**A comparison of crystals of space group P3m1 that contain selenium by band gaps**

For this report I calculated the band gaps of 7 crystals of space group P3m1 that contain selenium with PBE+D3(BJ), using CP2K, and the results are collected in the table. All structures were taken from an earlier relaxation with r2SCAN. Unlike the other columns, the mean atomic mass comes from the formula and not from the calculations. These results do not show that each crystal can be made. Some of them exist only on paper.

```
crystal,band gap (eV),mean atomic mass (u)
Hg3SeS2,0.00,124
ZnHgSe2,0.00,106
Cd3SeS2,0.71,80
Hg3TeSeS,0.00,140
Mg3TeSeS,1.53,52
Zn3SeS2,1.52,57
Zn3TeSeS,0.36,72
```

Crystals with a larger band gap mostly have a lower mean atomic mass, though this is a tendency and not a strict rule. For Cd3SeS2 and Zn3TeSeS, the relation is reversed. The band gap of Cd3SeS2 is larger (0.71 eV against 0.36 eV), but its mean atomic mass is higher (80 u against 72 u). The band gap decreases steadily through the series Zn3SeS2 1.52 eV, Cd3SeS2 0.71 eV, Hg3SeS2 0.00 eV, in which one element is swapped for the next heavier one in the same group.